**A table of band gap and ionisation energy for sheets that contain zinc**

In this example we computed the band gap and ionisation energy of 6 sheets that contain zinc. Every calculation used LDA and was run in GPAW. All structures had been relaxed with PBE+D3(BJ) before we ran the calculations described here.

```
crystal,form,band gap (eV),ionisation energy (eV)
ZnCd2Cl6,2 layers,3.7,8.155
ZnSe,4 layers,1.5,5.868
MgZnCl4,2 layers,4.2,8.065
ZnCdCl4,3 layers,3.6,8.076
MgZnI4,single layer,1.9,6.419
MgZnBr4,2 layers,3.4,7.397
```

The largest band gap in the table belonged to MgZnCl4, with 4.2 eV, and the smallest to ZnSe, with 1.5 eV. As a rule, a higher ionisation energy went along with a larger band gap in this table. The rule was a tendency, and it had exceptions. The trend did not hold for every pair. ZnCd2Cl6 had the higher ionisation energy (8.155 eV against 8.065 eV), yet its band gap (3.7 eV) was smaller than that of MgZnCl4 (4.2 eV).